### Density of states near the Fermi level, mean nearest-neighbour distance and formation energy for a set of crystals that contain silicon

The table lists 7 crystals that contain silicon. For each one it gives the density of states near the Fermi level, mean nearest-neighbour distance and formation energy. All values were calculated with r2SCAN in VASP 6.6.1.

```
crystal	structure	DOS within 0.2 eV of the Fermi level (states/eV per atom)	mean nearest-neighbour distance (Å)	formation energy (eV/atom)
Si3Ge2C	P3m1	0.1	2.150	0.318
HfSi3Ge2C2	Cmm2	0.2	2.056	0.148
FeNiSi4	P4/mmm	0.4	2.303	-0.289
ZrTi2WSi4	Pmm2	0.5	2.561	-0.353
ZrTi2NbSi4	Pmmm	0.5	2.625	-0.469
Ti4Si3Ge	Fmmm	0.6	2.630	-0.502
HfNbSiC	R3m	0.7	2.350	-0.615
```

As a rule, the formation energy goes down as the density of states near the Fermi level goes up. It is a tendency, not a law. Split the table in two. The 3 crystals that contain germanium average -0.012 eV/atom in formation energy, the rest -0.431 eV/atom. The formation energy ranges from -0.615 eV/atom for HfNbSiC up to 0.318 eV/atom for Si3Ge2C.